Crystals that contain scandium: calculated formation energy and mean nearest-neighbour distance

Calculated formation energy and mean nearest-neighbour distance of 13 crystals that contain scandium are collected in the table. All values were obtained with PET-OMat-S+D3(BJ) in UPET. Some of these crystals exist only on paper, and calculations of this kind cannot show whether all of them can be made.

```
crystal      structure  formation energy (eV/atom)  mean nearest-neighbour distance (Å)
ScGaN2            P3m1                       -1.14                                 1.99
ScGaN2             R3m                       -1.11                                 2.00
ScGaInN3          P2_1                       -0.79                                 2.02
YScGa2N4          P4mm                       -1.03                                 2.04
Sc2AlInN4       P4/mmm                       -1.26                                 2.10
Sc5GaN6         P4/mmm                       -1.79                                 2.19
Sc7InN8           P2/m                       -1.84                                 2.23
Y2Sc3N5         I4/mmm                       -1.98                                 2.26
ScN            WC type                       -1.60                                 2.27
Y2Sc3N5           R-3m                       -2.01                                 2.30
Li2Sc2Te3Se        R3m                       -1.00                                 2.66
CaYScTe2Se2       P2/m                       -1.64                                 2.79
ScSb3Te5Se          Pm                       -0.44                                 2.88
```

No systematic trend connects the mean nearest-neighbour distance with the formation energy in the table. Separating the 4 crystals that contain yttrium from the rest gives a mean formation energy of -1.67 eV/atom for this group and -1.22 eV/atom for the remainder. ScSb3Te5Se has the highest formation energy in the table, and Y2Sc3N5 (R-3m) has the lowest formation energy.